Selected point defects in crystals that contain silicon: calculated distance to the site's neighbours and change in volume per atom

For each of 13 point defects in crystals that contain silicon, the table gives the distance to the site's neighbours and change in volume per atom as calculated with SevenNet-0 in SevenNet 0.13.0.

\begin{tabular}{lrrrr}
\hline
crystal & crystal structure & defect & mean distance to neighbours (Å) & change in volume (\%) \\
\hline
SrAl2Si2 & P-3m1 & K-doped, cell of 30 atoms & 3.2690 & 0.758 \\
WSiGe & I4mm & In-doped, cell of 27 atoms & 2.7649 & 2.398 \\
Pt4Si3Ge & Pm & Zn-doped, cell of 32 atoms & 2.6926 & -0.075 \\
SiGe5Sn2 & P3m1 & 5\% P & 2.5417 & -0.627 \\
FeCo2Si & Heusler & Ir-doped, cell of 32 atoms & 2.5259 & 1.623 \\
Si2Ge & P-3m1 & As-doped, −1.2\% biaxial strain in the (0001) plane, cell of 54 atoms & 2.4456 & 0.197 \\
SiC & R3m & 4.17\% In & 2.1537 & 2.323 \\
SnSiO4 & Cmmm & Ag-doped, cell of 24 atoms & 2.1443 & 6.069 \\
SiGe5Sn3C9 & P31m & Sb-doped, cell of 36 atoms & 2.1028 & -0.295 \\
Si6SnC7 & R3m & 4.76\% B & 2.0341 & 1.202 \\
SiGeO4 & Cmmm & Ti-doped, cell of 24 atoms & 1.9466 & 1.362 \\
TaSi2C3 & P3m1 & Cr-doped, cell of 48 atoms & 1.9282 & -1.828 \\
ZnSiO3 & Imm2 & 16.7\% Al & 1.8134 & 0.041 \\
\hline
\end{tabular}

Within this set, the distance to the site's neighbours gives no useful indication of the change in volume per atom. Pair with matching distance to the site's neighbours but differing change in volume per atom: Ag-doped SnSiO4 (2.1443 Å, 6.069 %) and Sb-doped SiGe5Sn3C9 (2.1028 Å, -0.295 %).

No crystal in the table exceeds K-doped SrAl2Si2 in distance to the site's neighbours (3.2690 Å), and none falls below ZnSiO3 with 16.7% Al (1.8134 Å). Mean distance to the site's neighbours: 1.9681 Å for the 3 crystals that contain oxygen, 2.4459 Å for the rest.